**Effective electron mass, effective hole mass and band gap for a set of crystals of two elements**

For 10 crystals of two elements, the effective electron mass, effective hole mass and band gap were calculated with r2SCAN using GPAW, and the results are collected in the table below. The calculations were performed on crystal structures that had first been relaxed with r2SCAN+rVV10.

```
crystal,structure,electron mass (mₑ),hole mass (mₑ),band gap (eV)
MoCl6,Im-3m,2.422,3.2,1.464
MoBr6,Im-3m,1.662,2.4,0.814
CsF,rock salt,0.584,1.8,6.174
MoTe2,P6_3/mmc,0.519,1.4,0.880
GeO,Cmce,0.394,1.0,2.096
MgO,rock salt,0.371,0.9,5.856
SnO,Cmce,0.310,0.7,1.626
TlF,rock salt,0.274,0.5,2.206
GeSe,Pnma,0.253,1.2,1.034
InF,rock salt,0.174,0.2,0.991
```

Of the crystals in the table, CsF has the largest band gap (6.174 eV) and MoBr6 the smallest (0.814 eV). No clear connection between the effective hole mass and the band gap can be discerned in these data. Among the 3 crystals that contain molybdenum, the band gap averages 1.053 eV, whereas the remaining crystals average 2.855 eV.